**Calculated ionisation energy and surface energy for films that contain sodium**

This table reports calculated ionisation energy and surface energy for 8 films that contain sodium. The calculations used PBE in GPAW 26.7.0.

| crystal | crystal structure | film | ionisation energy (eV) | surface energy (J/m²) |
|---|---|---|---|---|
| NaBiSe2(001) | Fd-3m | 9.1 Å | 4.816 | 0.232 |
| Na2LaLuS4(010) | C2/m | 10.1 Å | 4.710 | 0.737 |
| KNaGe7(11-20) | P3m1 | 9.4 Å | 2.938 | 0.351 |
| CsNa2BO3(100) | Pmmn | 14.7 Å | 4.092 | 0.597 |
| Na4VSbAs4(010) | I222 | 7.0 Å | 3.754 | 0.356 |
| NaCuO2(100) | C2/m | 8.6 Å | 5.447 | 0.229 |
| NaHClF(11-20) | R3m | 10.2 Å | 6.940 | 0.113 |
| Na2ClF(110) | P4/mmm | 5.3 Å | 6.929 | 0.079 |

The surface energy ranges from 0.079 J/m² for Na2ClF(110) to 0.737 J/m² for Na2LaLuS4(010). Across the table, ionisation energy and surface energy tend to run in opposite directions: crystals with a higher ionisation energy mostly have a lower surface energy. Comparing Na2LaLuS4(010) with KNaGe7(11-20) gives a counterexample. The ionisation energy of Na2LaLuS4(010) (4.710 eV) exceeds that of KNaGe7(11-20) (2.938 eV), while the surface energy of Na2LaLuS4(010) (0.737 J/m²) is higher than that of KNaGe7(11-20) (0.351 J/m²).